## Calculated change in volume per atom, substitution energy, distance to the site's neighbours and density of states near the Fermi level for fluorine-doped crystals

Below are the change in volume per atom, substitution energy, distance to the site's neighbours and density of states near the Fermi level of 8 fluorine-doped crystals, all calculated with PBE in the unnamed code.

| crystal | crystal structure | defect | change in volume (%) | substitution energy (eV) | mean distance to neighbours (Å) | DOS within 0.4 eV of the Fermi level (states/eV per atom) |
|---|---|---|---|---|---|---|
| TiMo7N8 | P3m1 | F-doped, cell of 32 atoms | 1.64 | -0.15 | 2.37 | 0.432 |
| LiInO | P4/mmm | F-doped, cell of 24 atoms | 1.48 | -2.05 | 2.31 | 0.148 |
| Zr2Ta5C7 | R-3m | F-doped, cell of 42 atoms | 1.40 | -2.19 | 2.51 | 0.275 |
| TaWO4 | P-42_1m | F-doped, cell of 24 atoms | 1.12 | 0.24 | 2.25 | 0.341 |
| Ti4O5 | I4/m | F-doped, cell of 36 atoms | 1.10 | 1.37 | 2.31 | 0.443 |
| Zr6CN3 | R3 | F-doped, cell of 30 atoms | 0.91 | -0.41 | 2.41 | 0.513 |
| Hf3O | R-3c | F-doped, cell of 32 atoms | 0.69 | 2.21 | 2.35 | 0.498 |
| Ti3NbAl2C2 | P3m1 | F-doped, cell of 32 atoms | 0.09 | 0.00 | 2.27 | 0.439 |

There is a tendency for a larger change in volume per atom to come with a lower density of states near the Fermi level. F-doped TiMo7N8 and F-doped Zr2Ta5C7 go the other way. The change in volume per atom is 1.64 % for F-doped TiMo7N8 and 1.40 % for F-doped Zr2Ta5C7, so larger for F-doped TiMo7N8, but the density of states near the Fermi level of F-doped TiMo7N8 is higher, 0.432 states/eV per atom against 0.275 states/eV per atom. All defects here are neutral. Their energies refer to atoms exchanged with the pure elements.